Band gap and effective hole mass computed for crystals of space group I-42m

Calculations with mBJ in VASP give the band gap and effective hole mass of the 13 crystals of space group I-42m shown in the table. All structures had been relaxed with PBE before these calculations were made. Note on the columns: the mean atomic mass is obtained from the formula, not from the calculations.

```
crystal      mean atomic mass (u)  band gap (eV)  hole mass (mₑ)
NaLaPb2O6                   67.23           0.52           0.797
In4As3P                     89.38           0.59           0.115
Al4BiSb2As                  79.42           1.28           0.201
TiAl2PbO6                   40.50           1.29           0.909
SrTiAl2O6                   28.54           2.10           1.298
Al4As3P                     45.46           2.15           0.332
Li3PSe4                     45.96           2.61           1.280
K2Li2HfTiN4                 37.45           3.02           1.374
Mg2ZnCdS4                   44.33           3.75           0.732
SrZrAl2O6                   32.88           3.83           1.196
NaLaZr2O6                   44.03           4.05           1.624
NaLaHf2O6                   61.49           4.09           1.642
ZrHf2SnO8                   57.91           4.98           1.892
```

- Crystals with a larger effective hole mass tend to have a larger band gap as well.
- An exception: SrTiAl2O6 has a larger effective hole mass than Mg2ZnCdS4 (1.298 mₑ and 0.732 mₑ), but the band gap of SrTiAl2O6, 2.10 eV, is smaller than that of Mg2ZnCdS4, 3.75 eV.
- At one end of the effective hole mass range stands ZrHf2SnO8 with 1.892 mₑ. At the other end stands In4As3P with 0.115 mₑ.
- Of the crystals in the table, 3 contain arsenic. Their mean effective hole mass is 0.216 mₑ, against 1.274 mₑ for the others.